### Surface energy and electron affinity for a set of films that contain oxygen

Below are 9 films that contain oxygen with their surface energy and electron affinity, all calculated with PBE using Quantum ESPRESSO 7.5.

<table>
<tr><th>crystal</th><th>crystal structure</th><th>film</th><th>surface energy (J/m²)</th><th>electron affinity (eV)</th></tr>
<tr><td>LiCuO(110)</td><td>I4/mmm</td><td>18.1 Å</td><td>0.312</td><td>2.3</td></tr>
<tr><td>GeSnO4(110)</td><td>I4_1md</td><td>4.7 Å</td><td>0.781</td><td>6.2</td></tr>
<tr><td>SiO2(010)</td><td>Pna2_1</td><td>10.7 Å</td><td>1.868</td><td>4.3</td></tr>
<tr><td>TiO2(001)</td><td>Pbcn</td><td>7.4 Å</td><td>1.123</td><td>4.5</td></tr>
<tr><td>Cu3AuSO(11-20)</td><td>R3m</td><td>13.1 Å</td><td>0.389</td><td>4.2</td></tr>
<tr><td>TaAlO4(110)</td><td>I4_1md</td><td>6.9 Å</td><td>1.036</td><td>4.5</td></tr>
<tr><td>Li2TaSbO6(11-20)</td><td>R-3</td><td>5.2 Å</td><td>0.892</td><td>4.1</td></tr>
<tr><td>LuNbO4(001)</td><td>P2/c</td><td>10.5 Å</td><td>0.892</td><td>4.1</td></tr>
<tr><td>ZnO(11-20)</td><td>wurtzite</td><td>9.9 Å</td><td>0.881</td><td>4.8</td></tr>
</table>

The largest electron affinity belongs to GeSnO4(110), at 6.2 eV, and the smallest electron affinity to LiCuO(110), at 2.3 eV. Sorting by electron affinity does not sort the crystals by surface energy in any clear way.